Calculated with TPSS in VASP, the band gap and effective hole mass of 15 crystals of space group Cm are set out below. The geometries were taken from an earlier relaxation with r2SCAN. Mean atomic masses are taken from the formulae and do not come from the calculations.

```
crystal,mean atomic mass (u),band gap (eV),hole mass (mₑ)
Ga5InAs5P,72.4,0.6,0.1
AlGa4InAs5P,68.9,0.7,0.1
Al2Ga3InAs5P,65.3,0.8,0.1
CaMgMn3O8,27.5,1.2,6.0
Al3Ga2InAs5P,61.7,1.2,0.2
MgZnCd2Se4,78.8,1.3,0.3
MgZnCd2Te4,103.1,1.3,0.3
AlGa5As2P4,54.1,1.5,0.2
Al5InAs5P,54.6,1.5,0.3
Si7SnC8,25.7,1.6,0.7
Sc2Al3InN6,30.8,1.8,0.7
MgZnCd2S4,55.3,1.8,0.5
Si7GeC8,22.8,2.1,0.7
Mg3Be2CdTe6,80.7,2.4,0.4
Al3InO6,29.2,3.4,2.9
```

Where the effective hole mass is larger, the band gap is generally larger too. CaMgMn3O8 is an exception: its effective hole mass is larger than that of Mg3Be2CdTe6 (6.0 mₑ against 0.4 mₑ), yet its band gap is smaller (1.2 eV against 2.4 eV). Averaged over the 5 crystals that contain gallium, the band gap is 1.0 eV. For the others the mean is 1.8 eV.